### Density and mean nearest-neighbour distance across a set of crystals that contain nitrogen

Calculations with rSCAN in GPAW provide the density and mean nearest-neighbour distance of the 9 crystals that contain nitrogen gathered in the table below. The column of mean atomic masses is derived from the formulae and does not depend on the calculations.

```
crystal  structure  density (g/cm³)  mean atomic mass (u)  mean nearest-neighbour distance (Å)
YN       rock salt            5.871                    51                                 2.44
ZrN      NiAs type            7.311                    53                                 2.29
Mg3AsN       Pm-3m            3.619                    32                                 2.28
MgCdNF        P3m1            4.671                    42                                 2.04
AlIn2N3      I-4m2            6.077                    50                                 2.04
AlAuN2         R3m            8.384                    63                                 1.95
Hf2SiN4     spinel            9.085                    63                                 1.93
GaAlN2       P-4m2            4.689                    31                                 1.91
AlBPN         P3m1            3.004                    21                                 1.77
```

The density and the mean atomic mass tend to go together: where the density is higher, the mean atomic mass is mostly higher as well. Compare AlIn2N3 and YN. Although the density of AlIn2N3 is higher (6.077 g/cm³ against 5.871 g/cm³), its mean atomic mass (50 u) is lower than the 51 u of YN. The lower density of YN may seem surprising, given that its atoms are heavier than those of AlIn2N3. The explanation lies wholly in the volume per atom, which is 14.55 Å³ for YN and only 13.60 Å³ for AlIn2N3, and density is the mean atomic mass divided by this volume. The densities range from 3.004 g/cm³ for AlBPN up to 9.085 g/cm³ for Hf2SiN4.